For 13 films that contain arsenic, we calculated the electron affinity and mean nearest-neighbour distance with r2SCAN, using VASP. The results are collected in the table below.

| crystal | crystal structure | film | electron affinity (eV) | mean nearest-neighbour distance (Å) |
|---|---|---|---|---|
| Al4Sb2AsP(010) | Cm | 6.2 Å | 4.97 | 2.45 |
| Al4GaSb2As3(11-20) | R3m | 6.2 Å | 4.90 | 2.49 |
| Ga2In3As5(11-20) | R3m | 6.3 Å | 4.51 | 2.52 |
| CdGeAs2(110) | I-42d | 4.2 Å | 4.39 | 2.41 |
| Al2GaAs3(11-20) | P3m1 | 10.1 Å | 4.34 | 2.44 |
| GaIn2AsP2(010) | Imm2 | 6.1 Å | 4.30 | 2.46 |
| GaAs(110) | zinc blende | 22.0 Å | 3.98 | 2.44 |
| Mg2As2O7(110) | C2/m | 10.2 Å | 3.87 | 1.75 |
| LaAs(001) | rock salt | 15.5 Å | 3.75 | 3.05 |
| GaInAsN(11-20) | P3m1 | 3.8 Å | 3.45 | 2.03 |
| Ga2InAs3(010) | Cmc2_1 | 3.5 Å | 3.43 | 2.44 |
| SrAgAs(11-20) | P6_3/mmc | 8.9 Å | 3.25 | 2.75 |
| Tl3AsSe2S(010) | Cm | 9.6 Å | 3.23 | 2.62 |

No systematic connection between the electron affinity and the mean nearest-neighbour distance is apparent in these results.